Calculated substitution energy, change in volume per atom and density of states near the Fermi level for point defects in crystals that contain aluminium

Below are calculated values of the substitution energy, change in volume per atom and density of states near the Fermi level for 16 point defects in crystals that contain aluminium, obtained with r2SCAN+rVV10 in the unnamed plane-wave code.

<table>
<tr><th>crystal</th><th>crystal structure</th><th>defect</th><th>substitution energy (eV)</th><th>change in volume (%)</th><th>DOS within 0.4 eV of the Fermi level (states/eV per atom)</th></tr>
<tr><td>AlCo2Si2</td><td>P-3m1</td><td>As-doped, cell of 45 atoms</td><td>1.0</td><td>0.55</td><td>0.30</td></tr>
<tr><td>AlBP2</td><td>C2/m</td><td>Ge-doped, cell of 48 atoms</td><td>0.9</td><td>0.34</td><td>0.07</td></tr>
<tr><td>AlCuPt2</td><td>P4/mmm</td><td>Au-doped, cell of 32 atoms</td><td>0.9</td><td>1.54</td><td>0.20</td></tr>
<tr><td>Al3Ni2</td><td>P-3m1</td><td>Cu-doped, cell of 45 atoms</td><td>0.8</td><td>0.37</td><td>0.25</td></tr>
<tr><td>CaAl2Ni3</td><td>P6/mmm</td><td>Sr-doped, cell of 36 atoms</td><td>0.5</td><td>0.95</td><td>0.42</td></tr>
<tr><td>AlPt3</td><td>I4/mcm</td><td>Ni-doped, cell of 32 atoms</td><td>0.5</td><td>-0.93</td><td>0.52</td></tr>
<tr><td>Al6Ni2CuPt</td><td>P3m1</td><td>Si-doped, cell of 30 atoms</td><td>0.5</td><td>-0.69</td><td>0.20</td></tr>
<tr><td>Al4Ni3Rh</td><td>P4/mmm</td><td>Co-doped, cell of 32 atoms</td><td>0.4</td><td>-0.22</td><td>0.47</td></tr>
<tr><td>Al5Mo</td><td>R-3c</td><td>Ga-doped, cell of 48 atoms</td><td>0.3</td><td>0.01</td><td>0.24</td></tr>
<tr><td>Mn2Al</td><td>I4/mmm</td><td>Co-doped, cell of 27 atoms</td><td>0.1</td><td>-0.12</td><td>0.80</td></tr>
<tr><td>ThAl2</td><td>cubic Laves</td><td>Ge-doped, cell of 24 atoms</td><td>0.0</td><td>-0.31</td><td>0.72</td></tr>
<tr><td>Mn3Al10</td><td>P6_3/mmc</td><td>Re-doped, cell of 26 atoms</td><td>0.0</td><td>1.70</td><td>0.39</td></tr>
<tr><td>Al3NiCuPt</td><td>R3m</td><td>Au-doped, cell of 24 atoms</td><td>-0.1</td><td>2.21</td><td>0.44</td></tr>
<tr><td>AlPd</td><td>CsCl type</td><td>Pt-doped, cell of 32 atoms</td><td>-0.3</td><td>0.07</td><td>0.32</td></tr>
<tr><td>Mg2AlIn</td><td>P2/m</td><td>Sn-doped, cell of 32 atoms</td><td>-0.4</td><td>1.31</td><td>0.39</td></tr>
<tr><td>AlNi</td><td>R-3m</td><td>Pt-doped, +1.6% biaxial strain in the (0001) plane, cell of 32 atoms</td><td>-1.1</td><td>0.68</td><td>0.44</td></tr>
</table>

Of all the crystals listed, Au-doped Al3NiCuPt has the largest change in volume per atom (2.21 %) and Ni-doped AlPt3 the smallest (-0.93 %). Across this set, knowing the change in volume per atom of a crystal says little about its density of states near the Fermi level.